Below are the maximum atomic spin moment and density of states near the Fermi level of 9 crystals that contain manganese. None of these values is measured: each was calculated with WC, using SIESTA 5.4.2. Before these calculations, all structures were relaxed using PBEsol.

```
crystal    structure  max. spin moment of an atom (μB)  DOS within 0.2 eV of the Fermi level (states/eV per atom)
Mn3Ga       P6_3/mmc                             1.085                                                        1.5
Mn3Ga          Pm-3n                             0.383                                                        1.4
MnCo3Pt2      P4/mmm                             2.259                                                        1.1
MnAlFeAs        P2_1                             2.042                                                        0.6
BaMnSbF       P4/nmm                             3.822                                                        0.6
MnRhGe         P-62m                             3.739                                                        0.5
LaMnRuSi2      I-4m2                             2.532                                                        0.4
MnS         wurtzite                             4.538                                                        0.4
MnZnO2         P-6m2                             4.490                                                        0.1
```

The maximum atomic spin moment ranges from 0.383 μB for Mn3Ga (Pm-3n) to 4.538 μB for MnS. As the density of states near the Fermi level becomes higher, the maximum atomic spin moment mostly becomes smaller, with some exceptions. The trend does not hold everywhere. Compare BaMnSbF and LaMnRuSi2, with a density of states near the Fermi level of 0.6 states/eV per atom and 0.4 states/eV per atom respectively. Although BaMnSbF has the higher density of states near the Fermi level, its maximum atomic spin moment of 3.822 μB is larger than the 2.532 μB found for LaMnRuSi2.

Some of the crystals considered here are hypothetical, and calculations of this sort do not reveal which of them could be made.